**Table of minimum direct gaps for crystals of space group P6_3mc that contain nitrogen**

We calculated the minimum direct gaps of 6 crystals of space group P6_3mc that contain nitrogen with HSE06, using VASP, and collected the results in this table. All geometries were relaxed with r2SCAN first, and the values here were calculated on those. The mean atomic mass isn't a calculated result. It follows directly from the formula.

```
crystal   minimum direct gap (eV)  mean atomic mass (u)
CuCSN                        3.67                 30.41
CuCNO                        3.31                 26.39
CuSeCN                       3.14                 42.13
CuTeCN                       2.42                 54.29
AlGaInN3                     2.10                 42.26
Ga4SbN3                      0.23                 55.33
```

The mean atomic mass and the minimum direct gap mostly move in opposite directions, so a higher mean atomic mass usually means a smaller minimum direct gap. Compare CuCSN with CuCNO. Although the mean atomic mass of CuCSN is higher (30.41 u against 26.39 u), its minimum direct gap is larger, at 3.67 eV against 3.31 eV. With a mean atomic mass of 54.29 u for CuTeCN and 55.33 u for Ga4SbN3, the two are almost level, yet their values of minimum direct gap differ clearly, at 2.42 eV and 0.23 eV.